Below are 18 crystals of three elements. Their volume per atom and formation energy were computed at the PBEsol level with GPAW.

```
crystal    structure  volume per atom (Å³)  formation energy (eV/atom)
KHgAs         P6_3mc                  32.7                       -0.30
In6SbAs5          Cm                  29.0                       -0.18
Nb2Cd3Sb4      P-43m                  28.2                        0.29
CuSbSe2         P3m1                  25.1                        0.01
Ca2PH           P3m1                  23.9                       -0.82
InAu2Bi        P-6m2                  23.6                       -0.15
Ir3Te2Se4         Cm                  20.4                       -0.34
Mn2BiAs        P-6m2                  18.1                        0.10
Li2InRh        F-43m                  15.2                       -0.36
TiGe2O6           C2                  15.2                       -2.08
HfSO           P2_13                  15.1                       -2.60
TiNi2Sb     P6_3/mmc                  14.3                       -0.48
Ti3NbSi8          Cm                  14.1                       -0.62
BaPt3O6         Cmmm                  12.9                       -0.96
Na4TeO5          P-1                  12.3                       -1.60
Zr2HfN3         C2/m                  11.6                       -1.95
ZnSnO3           R32                  11.4                       -1.59
Ta3VC4         Pm-3m                  10.6                       -0.60
```

There is a general trend between the volume per atom and the formation energy. It is not strict, but a larger volume per atom mostly means a higher formation energy. An example against the trend is TiGe2O6 compared with Ta3VC4. With 15.2 Å³ against 10.6 Å³, TiGe2O6 has the larger volume per atom. Its formation energy, however, is lower: -2.08 eV/atom against -0.60 eV/atom.